### Table of layer spacing and effective hole mass for sheets that contain molybdenum

Calculations with rev-vdW-DF2 in VASP 6.6.1 were carried out for 7 sheets that contain molybdenum, and the resulting layer spacing and effective hole mass are collected in the table.

```json
[
  {"crystal": "MoO3", "form": "2 layers", "layer spacing (Å)": 7.183, "hole mass (mₑ)": 1.198},
  {"crystal": "MoTe2", "form": "4 layers", "layer spacing (Å)": 7.016, "hole mass (mₑ)": 1.509},
  {"crystal": "WMoTe2S2", "form": "3 layers", "layer spacing (Å)": 6.889, "hole mass (mₑ)": 3.607},
  {"crystal": "MoSe2", "form": "3 layers", "layer spacing (Å)": 6.521, "hole mass (mₑ)": 1.081},
  {"crystal": "Mo4Se7S", "form": "2 layers", "layer spacing (Å)": 6.477, "hole mass (mₑ)": 1.487},
  {"crystal": "Mo2SeS3", "form": "3 layers", "layer spacing (Å)": 6.299, "hole mass (mₑ)": 0.921},
  {"crystal": "MoS2", "form": "4 layers", "layer spacing (Å)": 6.177, "hole mass (mₑ)": 0.826}
]
```

Of all entries, WMoTe2S2 has the largest effective hole mass, at 3.607 mₑ, while MoS2 has the smallest effective hole mass, at 0.826 mₑ. Layer spacing and effective hole mass follow each other loosely: the crystals with a larger layer spacing are mostly those with a larger effective hole mass. An exception is found for MoO3 and WMoTe2S2: MoO3 has the larger layer spacing of the two (7.183 Å against 6.889 Å), yet its effective hole mass is smaller (1.198 mₑ against 3.607 mₑ).